# Bulk modulus, density and Debye temperature for a set of crystals of three elements

The table below lists the bulk modulus, density and Debye temperature of 8 crystals of three elements, all calculated with SevenNet-0 in SevenNet.

| crystal | bulk modulus (GPa) | density (g/cm³) | elastic Debye temperature (K) |
|---|---|---|---|
| TaNbC2 (Imma) | 305.9 | 10.902 | 518 |
| TiNbCo4 (F-43m) | 195.7 | 8.319 | 371 |
| MgGeO3 (Pnma) | 185.7 | 5.030 | 698 |
| Mg5HgO6 (C2/m) | 149.7 | 5.445 | 492 |
| Hf3NbAl12 (Im-3m) | 109.1 | 5.889 | 252 |
| Zn5Co3Ru2 (P-6m2) | 108.9 | 8.763 | 208 |
| GaWS4 (C2/m) | 64.7 | 5.222 | 283 |
| CsGaCl3 (cubic perovskite) | 27.0 | 3.608 | 212 |

A higher bulk modulus generally goes along with a higher Debye temperature in this set. An example of an exception is provided by TaNbC2 and MgGeO3. The bulk modulus is higher for TaNbC2 (305.9 GPa) than for MgGeO3 (185.7 GPa), but the Debye temperature is lower for TaNbC2, at 518 K against 698 K.